## Calculated maximum atomic spin moment, electron affinity, mean nearest-neighbour distance and ionisation energy of films that contain chromium

For 7 films that contain chromium, the maximum atomic spin moment, electron affinity, mean nearest-neighbour distance and ionisation energy were calculated with r2SCAN using VASP 6.6.1 and are given below.

```
crystal         crystal structure    film  max. spin moment of an atom (μB)  electron affinity (eV)  mean nearest-neighbour distance (Å)  ionisation energy (eV)
NbCrO4(100)                 I-4m2   7.7 Å                              2.86                    4.28                               1.9012                    5.62
YCrO3(001)                   Pnma   7.8 Å                              2.82                    3.32                               2.0027                    4.59
CrCuS2(11-20)                 R3m   6.9 Å                              3.17                    4.98                               2.2470                    5.16
NaCrS2(11-20)                R-3m   7.1 Å                              3.12                    4.05                               2.4353                    4.57
KCrS2(11-20)                 R-3m   5.4 Å                              3.19                    3.21                               2.5037                    3.55
NaCrSe2(11-20)               R-3m   7.3 Å                              3.24                    4.23                               2.5679                    4.59
CsCrCl3(100)                 C2/m  12.4 Å                              3.75                    2.71                               2.6312                    3.57
```

With 3.75 μB, CsCrCl3(100) shows the largest maximum atomic spin moment. YCrO3(001) shows the smallest, with 2.82 μB. A larger mean nearest-neighbour distance mostly goes with a larger maximum atomic spin moment. Compared with NbCrO4(100), YCrO3(001) has a larger mean nearest-neighbour distance, 2.0027 Å against 1.9012 Å, and nevertheless a smaller maximum atomic spin moment, 2.82 μB against 2.86 μB.